**Formation energy and band gap for a set of crystals of space group Pm-3m that contain oxygen**

I ran PBE calculations in GPAW for 10 crystals of space group Pm-3m that contain oxygen, and the table below gives the formation energy and band gap that came out of them. The column with the mean atomic mass needs no calculation, as it is fixed by the formula.

```json
[
  {"crystal": "Ba4Se3O", "mean atomic mass (u)": 100.28, "formation energy (eV/atom)": -1.9772, "band gap (eV)": 1.36},
  {"crystal": "Ba3SiO", "mean atomic mass (u)": 91.21, "formation energy (eV/atom)": -1.1459, "band gap (eV)": 0.00},
  {"crystal": "BaCd3O4", "mean atomic mass (u)": 67.32, "formation energy (eV/atom)": -1.1932, "band gap (eV)": 0.00},
  {"crystal": "CaZr8Pb7O24", "mean atomic mass (u)": 65.11, "formation energy (eV/atom)": -2.5272, "band gap (eV)": 2.50},
  {"crystal": "MnCd3O4", "mean atomic mass (u)": 57.02, "formation energy (eV/atom)": -1.0104, "band gap (eV)": 0.00},
  {"crystal": "MgCd3O4", "mean atomic mass (u)": 53.19, "formation energy (eV/atom)": -1.3354, "band gap (eV)": 0.00},
  {"crystal": "Ba7CaZr8O24", "mean atomic mass (u)": 52.88, "formation energy (eV/atom)": -3.2680, "band gap (eV)": 3.15},
  {"crystal": "CeZr3O8", "mean atomic mass (u)": 45.15, "formation energy (eV/atom)": -3.3558, "band gap (eV)": 2.04},
  {"crystal": "Sr7CaZr8O24", "mean atomic mass (u)": 44.18, "formation energy (eV/atom)": -3.2462, "band gap (eV)": 3.32},
  {"crystal": "Fe3NiO4", "mean atomic mass (u)": 36.28, "formation energy (eV/atom)": -0.7425, "band gap (eV)": 0.00}
]
```

The band gap tends to move opposite to the formation energy, in the sense that crystals whose formation energy is higher mostly have a smaller band gap. Not every pair fits, though. Sr7CaZr8O24 has a formation energy of -3.2462 eV/atom and CeZr3O8 one of -3.3558 eV/atom, so Sr7CaZr8O24 is the one with the higher formation energy, and still its band gap of 3.32 eV is larger than the 2.04 eV of CeZr3O8. Averaged over the 4 crystals that contain zirconium, the band gap is 2.75 eV, compared with 0.23 eV for the rest.